For 14 crystals of space group P2/m that contain gold, the volume per atom, density and lattice parameter b were calculated with r2SCAN using VASP 6.6.1, and the results are collected below.

```json
[
  {"crystal": "CoNiAu2Sn4", "volume per atom (Å³)": 19.426, "density (g/cm³)": 10.540, "b (Å)": 4.12},
  {"crystal": "CoCuAu2Sn4", "volume per atom (Å³)": 19.892, "density (g/cm³)": 10.344, "b (Å)": 4.17},
  {"crystal": "CoAu3Sn4", "volume per atom (Å³)": 21.195, "density (g/cm³)": 11.014, "b (Å)": 4.18},
  {"crystal": "NiAu3Sn4", "volume per atom (Å³)": 21.291, "density (g/cm³)": 10.962, "b (Å)": 4.21},
  {"crystal": "In4Ni7Au", "volume per atom (Å³)": 14.075, "density (g/cm³)": 10.492, "b (Å)": 4.26},
  {"crystal": "Au3PdSn4", "volume per atom (Å³)": 22.175, "density (g/cm³)": 10.972, "b (Å)": 4.27},
  {"crystal": "CuAu3Sn2Sb2", "volume per atom (Å³)": 22.353, "density (g/cm³)": 10.543, "b (Å)": 4.31},
  {"crystal": "CuAu3Sn4", "volume per atom (Å³)": 21.936, "density (g/cm³)": 10.686, "b (Å)": 4.32},
  {"crystal": "CuAu3Sb4", "volume per atom (Å³)": 22.621, "density (g/cm³)": 10.474, "b (Å)": 4.35},
  {"crystal": "InAu2PdSn4", "volume per atom (Å³)": 23.699, "density (g/cm³)": 9.547, "b (Å)": 4.36},
  {"crystal": "In4Cu7Au", "volume per atom (Å³)": 15.260, "density (g/cm³)": 9.985, "b (Å)": 4.37},
  {"crystal": "InCuAu2Sn4", "volume per atom (Å³)": 23.354, "density (g/cm³)": 9.307, "b (Å)": 4.38},
  {"crystal": "InAgAu2Sn4", "volume per atom (Å³)": 24.468, "density (g/cm³)": 9.259, "b (Å)": 4.41},
  {"crystal": "Cu7AuO4", "volume per atom (Å³)": 13.432, "density (g/cm³)": 7.271, "b (Å)": 5.98}
]
```

Cu7AuO4 has the largest lattice parameter b in the table, at 5.98 Å, and CoNiAu2Sn4 the smallest, at 4.12 Å. The lattice parameter b mostly falls as the density rises. CuAu3Sn4 and CoCuAu2Sn4 go against this: CuAu3Sn4 has a density of 10.686 g/cm³ and CoCuAu2Sn4 one of 10.344 g/cm³, but the lattice parameter b is 4.32 Å for CuAu3Sn4 and 4.17 Å for CoCuAu2Sn4, so that of CuAu3Sn4 is larger.